Calculated surface energy and mean nearest-neighbour distance of films with (0001) faces that contain silicon

Listed below are 11 films with (0001) faces that contain silicon with their surface energy and mean nearest-neighbour distance. All values were calculated with PET-MAD-S 1.6, using UPET 0.3.1.

\begin{tabular}{lrrrr}
\hline
crystal & crystal structure & film & surface energy (J/m²) & mean nearest-neighbour distance (Å) \\
\hline
SiO2(0001) & P3\_121 & 7.3 Å & 2.54 & 1.5777 \\
Co3Si(0001) & P6\_3/mmc & 3.9 Å & 2.42 & 2.3596 \\
VSi2(0001) & P6\_222 & 16.9 Å & 2.35 & 2.4598 \\
AlMoSi(0001) & P3\_212 & 4.4 Å & 2.26 & 2.5392 \\
TaSi2(0001) & P6\_222 & 10.9 Å & 2.25 & 2.5560 \\
NbSi2(0001) & P6\_222 & 10.9 Å & 2.25 & 2.5613 \\
WSi2(0001) & P6\_222 & 4.4 Å & 2.13 & 2.5123 \\
TaSiGe(0001) & P3\_212 & 6.6 Å & 1.99 & 2.5884 \\
MoSi2(0001) & P6\_222 & 8.8 Å & 1.91 & 2.5151 \\
ZnIr2Si2(0001) & P-3m1 & 11.0 Å & 1.55 & 2.4373 \\
Si3As3N(0001) & P6\_3/m & 7.7 Å & 0.41 & 2.0399 \\
\hline
\end{tabular}

At the top of the range in surface energy stands SiO2(0001), with 2.54 J/m². At the bottom stands Si3As3N(0001), with 0.41 J/m². There is no clear relation between the surface energy and the mean nearest-neighbour distance in this table.